In this table, 6 crystals that contain hafnium appear with their effective electron mass and band gap. None of the numbers were measured. All were calculated with r2SCAN+rVV10 in VASP. These calculations start from structures that had already been relaxed with PBEsol. Whether every crystal listed here can actually be made is not something these calculations show, and some are known only on paper.

```
crystal    structure  electron mass (mₑ)  band gap (eV)
HfSiN2O           Cc               0.518           3.99
HfZn2SnO6         R3               0.311           3.32
HfSO           P2_13               0.911           3.25
ZrHf2GeO8       Amm2               0.745           3.15
Ba2HfTiO6       Pmm2               1.810           2.78
Hf2TiSiO8       Imm2               1.513           2.71
```

Of all entries, HfSiN2O has the largest band gap (3.99 eV) and Hf2TiSiO8 the smallest (2.71 eV). A larger effective electron mass usually comes with a smaller band gap in this table, with some exceptions. For HfSiN2O and HfZn2SnO6 the tendency is reversed: effective electron mass 0.518 mₑ against 0.311 mₑ, band gap 3.99 eV against 3.32 eV, so HfSiN2O has the larger effective electron mass but the larger band gap.